**Mean nearest-neighbour distance and surface energy of films that contain zirconium**

Below are MACE-MPA-0 values of mean nearest-neighbour distance and surface energy for 9 films that contain zirconium, obtained with MACE 0.3.16.

| crystal | crystal structure | film | mean nearest-neighbour distance (Å) | surface energy (J/m²) |
|---|---|---|---|---|
| ZrHfO4(010) | Cmmm | 3.5 Å | 2.06 | 1.59 |
| ZrTa4C5(010) | Immm | 4.5 Å | 2.14 | 1.99 |
| BaLa2ZrO6(001) | P2_1/c | 9.0 Å | 2.15 | 0.66 |
| ZrHfS4(100) | I-4m2 | 7.6 Å | 2.45 | 0.33 |
| ZrCuSi2(100) | P4/nmm | 5.5 Å | 2.46 | 1.83 |
| ZrRuP(10-10) | P-62m | 5.6 Å | 2.51 | 2.02 |
| ZrHfSe4(11-20) | R-3m | 10.0 Å | 2.62 | −0.08 |
| ZrGe(10-10) | NiAs type | 6.6 Å | 2.72 | 1.14 |
| Zr2AuIrSn2(11-20) | R3m | 6.8 Å | 2.74 | 1.35 |

Across the table, the mean nearest-neighbour distance gives little indication of the surface energy. For ZrTa4C5(010) and BaLa2ZrO6(001), the mean nearest-neighbour distances are close (2.14 Å, 2.15 Å), the surface energies distinctly apart (1.99 J/m², 0.66 J/m²). The mean nearest-neighbour distance ranges from 2.06 Å for ZrHfO4(010) to 2.74 Å for Zr2AuIrSn2(11-20).